This table gives calculated elastic constant C13 and Poisson's ratio for 11 crystals that contain tin. The calculations used PET-MAD-S 1.6 and were run in UPET.

| crystal | structure | C13 (GPa) | Poisson's ratio |
|---|---|---|---|
| CuSn | NiAs type | 79.7 | 0.4595 |
| CuAg2Sn | P3m1 | 67.5 | 0.4033 |
| CuAuSn2 | R3 | 53.2 | 0.3676 |
| CuAuSnSb | P3m1 | 57.2 | 0.3456 |
| ZnSnSe2 | R-3m | 45.0 | 0.3385 |
| SnP | P-3m1 | 28.6 | 0.3116 |
| ZnCdSn2As4 | I-4 | 44.7 | 0.2914 |
| CsSnI2Br | P4/mmm | 6.8 | 0.2876 |
| Si4Ge7Sn3 | R3m | 33.4 | 0.2665 |
| Si4Ge5Sn | I-4m2 | 51.4 | 0.2586 |
| Si9Sn | R3m | 39.1 | 0.2480 |

The highest Poisson's ratio belongs to CuSn (0.4595), the lowest to Si9Sn (0.2480). Crystals with a higher elastic constant C13 generally have a higher Poisson's ratio as well. Compared with SnP, Si4Ge5Sn has a higher elastic constant C13 (51.4 GPa versus 28.6 GPa) but a lower Poisson's ratio (0.2586 versus 0.3116), contrary to the general pattern. The 4 crystals that contain copper have a mean Poisson's ratio of 0.3940, compared with 0.2860 for the rest.